### Young's modulus, elastic constant C13 and lattice parameter a of crystals of space group P6_3mc

We calculated the Young's modulus, elastic constant C13 and lattice parameter a of 14 crystals of space group P6_3mc. The method was rev-vdW-DF2. The calculations ran in VASP.

| crystal | Young's modulus (GPa) | C13 (GPa) | a (Å) |
|---|---|---|---|
| GeSe | 50.16 | 11 | 3.789 |
| In2TeSe | 31.01 | 11 | 4.208 |
| NbTeSe | 52.43 | 8 | 3.557 |
| PbSe | 30.23 | 15 | 4.157 |
| PtS2 | 73.86 | 23 | 3.562 |
| ZrS2 | 54.24 | 10 | 3.658 |
| ReTeS | 69.35 | 30 | 3.271 |
| LaTeCl | 44.59 | 34 | 4.770 |
| SnSe | 39.03 | 14 | 4.075 |
| MoTeS | 92.26 | 14 | 3.348 |
| WTeS | 98.21 | 13 | 3.347 |
| Al2TeSe | 39.93 | 9 | 3.933 |
| TiS2 | 57.37 | 13 | 3.386 |
| MoTeSe | 81.18 | 13 | 3.418 |

No crystal in the table has an elastic constant C13 above that of LaTeCl, which is 34 GPa. No crystal has one below that of NbTeSe, which is 8 GPa. Sort the crystals by Young's modulus. The elastic constant C13 then follows no clear trend. In GeSe 11 GPa, SnSe 14 GPa, PbSe 15 GPa, one element moves down its group. The elastic constant C13 increases every time. Take the 7 crystals that contain selenium. Their elastic constants C13 average 12 GPa. The remaining crystals average 20 GPa.